**Calculated volume per atom, Fermi velocity and density of states near the Fermi level of crystals of three elements**

The table below lists volume per atom, Fermi velocity and density of states near the Fermi level for 12 crystals of three elements. All values were calculated at the MS2 level with GPAW 26.7.0.

```
crystal     structure  volume per atom (Å³)  mean Fermi velocity (×10⁵ m/s)  DOS within 0.2 eV of the Fermi level (states/eV per atom)
MgAuSn   half-Heusler                  22.0                          10.299                                                       0.34
LiMgSn   half-Heusler                  21.5                           8.507                                                       0.42
Cu2TeSe         P-6m2                  18.0                           6.696                                                       0.51
ScInPd2       Heusler                  17.2                           6.766                                                       0.47
ScAlPd2       Heusler                  15.9                           6.626                                                       0.46
ScGaPd2       Heusler                  15.8                           6.496                                                       0.47
LuNi2Sn       Heusler                  15.6                           3.975                                                       0.63
HfNi2Sn       Heusler                  14.8                           4.266                                                       0.51
ScNi2Sn       Heusler                  14.8                           3.934                                                       0.61
LiGa2Ru       Heusler                  13.5                           7.081                                                       0.41
Al2RhRu       Heusler                  13.2                           9.025                                                       0.25
Al2NiRu       Heusler                  12.5                           4.121                                                       0.38
```

The highest Fermi velocity in the table belongs to MgAuSn (10.299 ×10⁵ m/s), the lowest to ScNi2Sn (3.934 ×10⁵ m/s). Crystals with a higher Fermi velocity tend to have a lower density of states near the Fermi level, though not in every case. A counterexample is ScInPd2 against Al2NiRu: its Fermi velocity is higher (6.766 ×10⁵ m/s against 4.121 ×10⁵ m/s), but its density of states near the Fermi level of 0.47 states/eV per atom is higher than the 0.38 states/eV per atom of Al2NiRu. No monotonic change of the Fermi velocity is found in the series ScAlPd2 6.626 ×10⁵ m/s, ScGaPd2 6.496 ×10⁵ m/s, ScInPd2 6.766 ×10⁵ m/s.